# Young's modulus, lattice parameter a and bulk modulus computed for crystals of space group P2_1 that contain silicon

Below are the Young's modulus, lattice parameter a and bulk modulus of 19 crystals of space group P2_1 that contain silicon. The calculations used PET-OMat-S as implemented in UPET 0.3.1.

| crystal | Young's modulus (GPa) | a (Å) | bulk modulus (GPa) |
|---|---|---|---|
| ZrTiSiGe | 188.4 | 6.8489 | 132.8 |
| FeNiSi2 | 279.8 | 4.4427 | 206.4 |
| VMnSi2 | 252.1 | 4.6285 | 166.7 |
| NiMoSi2 | 190.6 | 4.7404 | 181.3 |
| FeCoSiGe | 239.2 | 4.5336 | 176.8 |
| Ir2SiGe | 181.1 | 4.8642 | 210.2 |
| CoPdSiGe | 121.6 | 4.6586 | 127.7 |
| CoRuSiGe | 199.5 | 4.6643 | 173.1 |
| SiSn | 62.7 | 6.3718 | 39.6 |
| IrRuSiGe | 119.2 | 4.8065 | 145.7 |
| PdRuSi2 | 198.3 | 4.7837 | 196.4 |
| PdPtSiGe | 106.1 | 4.9428 | 95.2 |
| Mn2SiGe | 224.7 | 4.6459 | 110.5 |
| PdMoSi2 | 175.5 | 4.8480 | 165.2 |
| CoIrSi2 | 215.6 | 4.5949 | 233.7 |
| Mg2SiGeN4 | 238.4 | 5.4356 | 156.4 |
| Ru2SiGe | 204.5 | 4.8050 | 178.6 |
| FeMoSi2 | 242.6 | 4.7120 | 191.4 |
| VCrSi2 | 244.2 | 4.6631 | 174.5 |

- The Young's modulus and the lattice parameter a tend to move in opposite directions: a higher Young's modulus usually comes with a smaller lattice parameter a.
- Mg2SiGeN4 and CoPdSiGe go against this tendency. Mg2SiGeN4 has the higher Young's modulus (238.4 GPa against 121.6 GPa), yet its lattice parameter a is larger: 5.4356 Å against 4.6586 Å.
- ZrTiSiGe and NiMoSi2 have nearly the same Young's modulus, 188.4 GPa and 190.6 GPa, but clearly different lattice parameters a: 6.8489 Å and 4.7404 Å.